Results for films that contain magnesium: ionisation energy, minimum direct gap and electron affinity

Below you will find ionisation energy, minimum direct gap and electron affinity of 15 films that contain magnesium. The numbers come from HSE06@PBE calculations run in GPAW. Before these calculations, the structures were relaxed with a different method, PBE.

```
crystal               crystal structure                     film  ionisation energy (eV)  minimum direct gap (eV)  electron affinity (eV)
LiMgP(10-10)                      P-62m                   22.7 Å                   4.286                    1.391                    3.23
MgZnF4(010)                        Cmmm                   13.5 Å                  10.201                    6.378                    3.82
MgCdS2(001)                           –  10 Å, Cd at the surface                   5.381                    2.947                    4.22
Mg2ZnTe2S(11-20)                   P3m1                    4.3 Å                   6.341                    3.343                    3.00
MgCdSeS(11-20)                     P3m1                    4.2 Å                   6.926                    3.603                    3.32
MgSiN2(110)                       I-42d                    8.2 Å                   6.237                    3.893                    2.48
Mg2PBr(11-20)                       R3m                    8.5 Å                   5.738                    2.003                    3.80
Mg2Zn3SnSe3S3(10-10)               P31m                    6.0 Å                   5.333                    2.156                    3.41
MgSiO3(001)                           –    7 Å, O at the surface                   8.027                    5.040                    2.99
MgCdSe2(10-10)                   P6_3mc                   11.2 Å                   6.348                    1.994                    4.35
MgZnO2(010)                      Pmc2_1                   11.4 Å                   7.775                    3.787                    4.03
MgZnTe2(110)                     Pmc2_1                    7.8 Å                   6.045                    2.857                    3.19
Mg3Te2Se(10-10)                  P6_3mc                    3.9 Å                   6.200                    3.404                    2.80
MgCd2Se3(10-10)                  P6_3mc                    7.5 Å                   6.411                    2.385                    4.03
MgS(10-10)                       P6_3mc                    3.5 Å                   5.448                    2.078                    3.37
```

MgZnF4(010) comes out on top for ionisation energy with 10.201 eV, while LiMgP(10-10) sits at the bottom with 4.286 eV. In most cases a larger minimum direct gap goes along with a higher ionisation energy. The trend breaks for MgCdS2(001) and MgCdSe2(10-10). With 2.947 eV against 1.994 eV, the minimum direct gap of MgCdS2(001) is larger, while its ionisation energy of 5.381 eV is lower than the 6.348 eV of MgCdSe2(10-10). Likewise, Mg3Te2Se(10-10) has a larger minimum direct gap than MgCd2Se3(10-10) (3.404 eV against 2.385 eV), but an ionisation energy that is lower (6.200 eV against 6.411 eV).